Below are 12 crystals that contain lead. Their volume per atom, density and formation energy come from calculations with r2SCAN in the unnamed plane-wave code. We did not calculate the mean atomic mass. It comes directly from the formula of each crystal.

```
crystal              volume per atom (Å³)  mean atomic mass (u)  density (g/cm³)  formation energy (eV/atom)
Si7Pb5 (P3m1)                       28.17                   103            6.054                      0.3977
Pb6Te3SeS2 (P31m)                   39.20                   147            6.244                     -0.4332
Ba2ZrPbO6 (P4/mmm)                  15.28                    67            7.273                     -2.7532
PbSe2 (I4/mcm)                      27.28                   122            7.408                     -0.4117
SnPb3Se4 (Pm-3m)                    28.96                   132            7.569                     -0.6110
WMoPb2O8 (I-4)                      15.01                    69            7.580                     -2.0324
SrRu2PbO6 (Pmn2_1)                  12.26                    59            8.033                     -1.5937
Ba3TaPb2O9 (P4/mmm)                 15.67                    77            8.134                     -2.4052
Pb3O4 (P4_2/mbc)                    18.77                    98            8.666                     -1.1722
PbO2 (Pbcn)                         13.70                    80            9.663                     -0.9674
HfPbO3 (I4/mcm)                     13.91                    87           10.356                     -2.7490
Co2SnPb3 (Fmm2)                     20.02                   143           11.865                      0.3391
```

There is a trend in the table. Crystals with a higher formation energy tend to have a higher mean atomic mass. Compare Si7Pb5 with Pb6Te3SeS2. The formation energy is higher for Si7Pb5 (0.3977 eV/atom) than for Pb6Te3SeS2 (-0.4332 eV/atom). But the mean atomic mass of Si7Pb5 (103 u) is lower than that of Pb6Te3SeS2 (147 u). The formation energy is highest for Si7Pb5, at 0.3977 eV/atom. It is lowest for Ba2ZrPbO6, at -2.7532 eV/atom.